## Calculated c-axis phonon-limited resistivity at 300 K, mean nearest-neighbour distance, electron–phonon coupling constant and density for crystals of two elements

The following c-axis phonon-limited resistivity at 300 K, mean nearest-neighbour distance, electron–phonon coupling constant and density of 14 crystals of two elements were calculated with the unnamed plane-wave code at the r2SCAN level.

| crystal | structure | c-axis phonon-limited resistivity at 300 K (μΩ cm) | mean nearest-neighbour distance (Å) | electron–phonon coupling λ | density (g/cm³) |
|---|---|---|---|---|---|
| VIr3 | P6_3/mmc | 9 | 2.67 | 0.252 | 18.908 |
| TaAu3 | P4/mmm | 18 | 2.88 | 0.403 | 18.368 |
| Ta3W2 | I4/mmm | 14 | 2.78 | 0.546 | 17.750 |
| Ta2Mo | I4/mmm | 21 | 2.77 | 0.753 | 14.820 |
| Ag3Au | I4/mmm | 2 | 2.90 | 0.162 | 12.474 |
| Ag3Au | P6_3/mmc | 3 | 2.90 | 0.173 | 12.428 |
| In3Pt2 | P-3m1 | 15 | 2.74 | 0.223 | 12.131 |
| LuB2 | P6/mmm | 10 | 2.12 | 0.371 | 9.793 |
| Mo2N | P-31m | 61 | 2.07 | 1.116 | 9.350 |
| V2Pd | P4/nmm | 68 | 2.57 | 0.581 | 8.353 |
| Nb2N | P-31m | 27 | 2.16 | 0.446 | 8.213 |
| Ti2In | P6_3/mmc | 43 | 2.77 | 0.751 | 6.338 |
| Zr3C | R-3c | 86 | 2.31 | 0.698 | 6.220 |
| Al3Ag | P-3m1 | 5 | 2.83 | 0.427 | 4.820 |

The electron–phonon coupling constants span 0.162 (Ag3Au (I4/mmm)) to 1.116 (Mo2N). Where the c-axis phonon-limited resistivity at 300 K is higher, the electron–phonon coupling constant is mostly larger too. In3Pt2 and Al3Ag go against this tendency: In3Pt2 has the higher c-axis phonon-limited resistivity at 300 K (15 μΩ cm against 5 μΩ cm), yet its electron–phonon coupling constant is smaller (0.223 against 0.427). The mean electron–phonon coupling constant is 0.246 for the 3 crystals that contain gold and 0.560 for all others.